# Crystals that contain selenium: formation energy, volume per atom and density

The values of formation energy, volume per atom and density in the table come from PBEsol calculations in VASP 6.6.1 on 10 crystals that contain selenium. We derive the mean atomic mass from the formula, not from the calculations.

```
crystal      structure  mean atomic mass (u)  formation energy (eV/atom)  volume per atom (Å³)  density (g/cm³)
Cd4HgSe5          Imm2                 104.5                      -0.485                 28.39              6.1
Ge4TeSeS2           Pm                  70.2                      -0.199                 22.45              5.2
Sb2Se         I4_1/amd                 107.5                      -0.090                 27.96              6.4
LiScSe2       I4_1/amd                  52.5                      -1.581                 19.79              4.4
Sb2As2Te5Se         Cm                 111.0                      -0.073                 28.49              6.5
SrSn2PbSe6      P4/mmm                 100.6                      -0.380                 28.58              5.8
Sn4TeSeS2         Pmmm                  93.2                      -0.360                 26.33              5.9
AlGaSe3           R-3c                  66.7                      -0.519                 21.56              5.1
ZnHg5Te3Se3         Cm                 140.7                      -0.201                 30.61              7.6
GeSnTeSe        P4/mmm                  99.5                      -0.175                 26.51              6.2
```

Of all entries, ZnHg5Te3Se3 has the largest volume per atom, at 30.61 Å³, and LiScSe2 has the smallest, at 19.79 Å³. Where the mean atomic mass is higher, the volume per atom is usually larger too. An exception is Sb2Se, whose mean atomic mass of 107.5 u is higher than that of SrSn2PbSe6 (100.6 u), while its volume per atom, 27.96 Å³, is smaller than that of SrSn2PbSe6, 28.58 Å³.